Computed distance to the site's neighbours and change in volume per atom of point defects in crystals that contain fluorine

Calculations with SevenNet-l3i5 in SevenNet gave distance to the site's neighbours and change in volume per atom for 8 point defects in crystals that contain fluorine. The table collects the results.

```
crystal  crystal structure                      defect  mean distance to neighbours (Å)  change in volume (%)
Cu2NF                P-4m2                       25% O                           2.0503                 -3.30
NiF2              P4_2/mnm  Cr-doped, cell of 24 atoms                           1.9712                  0.15
CrF3                  R-3c   O-doped, cell of 32 atoms                           1.8531                  0.18
SrClF               P4/nmm  La-doped, cell of 24 atoms                           2.4397                  0.27
Cs3TeF               Pm-3m  As-doped, cell of 35 atoms                           4.2378                  1.24
LaH2F               P6/mmm                     4.17% O                           2.3710                  1.31
PbClF               P4/nmm   I-doped, cell of 24 atoms                           3.5129                  5.00
NaF              rock salt   S-doped, cell of 32 atoms                           2.5894                  5.80
```

The table shows a tendency. As the distance to the site's neighbours grows, the change in volume per atom mostly grows as well. The tendency fails for Cu2NF with 25% O and O-doped CrF3. The distance to the site's neighbours is 2.0503 Å for Cu2NF with 25% O and 1.8531 Å for O-doped CrF3. The change in volume per atom is -3.30 % for Cu2NF with 25% O and 0.18 % for O-doped CrF3, so that of Cu2NF with 25% O is smaller. As-doped Cs3TeF and S-doped NaF likewise run against the tendency. The distance to the site's neighbours of As-doped Cs3TeF, 4.2378 Å, is larger than that of S-doped NaF, 2.5894 Å. The change in volume per atom of As-doped Cs3TeF, 1.24 %, is still smaller than that of S-doped NaF, 5.80 %. Of the crystals in the table, As-doped Cs3TeF has the largest distance to the site's neighbours, at 4.2378 Å. The smallest distance to the site's neighbours belongs to O-doped CrF3, at 1.8531 Å.